## Computed Poisson's ratio and lattice parameter a across crystals of space group Fm-3m that contain carbon

This table gives the Poisson's ratio and lattice parameter a of 9 crystals of space group Fm-3m that contain carbon as calculated with PBEsol in the unnamed code.

```
crystal    Poisson's ratio   a (Å)
Y6Al2C              0.2091  9.5904
Ti6AlSnC2           0.2840  8.3362
In2Co6CN            0.3011  7.5820
Mg2Sc6C             0.3080  9.1469
Zn2Ni6C             0.3197  7.2056
Cr6Cu2CN            0.3287  7.5159
Zr6AlSnC2           0.3290  8.9996
Ni6Cu2C             0.3462  7.1503
In2Ni6C             0.3635  7.4902
```

As a rule, where the lattice parameter a is larger, the Poisson's ratio is lower. Compare Mg2Sc6C with Ti6AlSnC2: although Mg2Sc6C has the larger lattice parameter a, 9.1469 Å as opposed to 8.3362 Å, its Poisson's ratio (0.3080) is higher than that of Ti6AlSnC2 (0.2840). A further exception is Zr6AlSnC2: its lattice parameter a of 8.9996 Å is larger than that of In2Co6CN (7.5820 Å), yet its Poisson's ratio of 0.3290 is higher than that of In2Co6CN, which is 0.3011. No crystal here exceeds In2Ni6C in Poisson's ratio, which reaches 0.3635, and none falls below Y6Al2C, which comes to 0.2091. With a lattice parameter a of 7.5820 Å for In2Co6CN and 7.4902 Å for In2Ni6C, the two crystals are almost alike in this respect, yet their Poisson's ratio differs markedly, 0.3011 compared with 0.3635.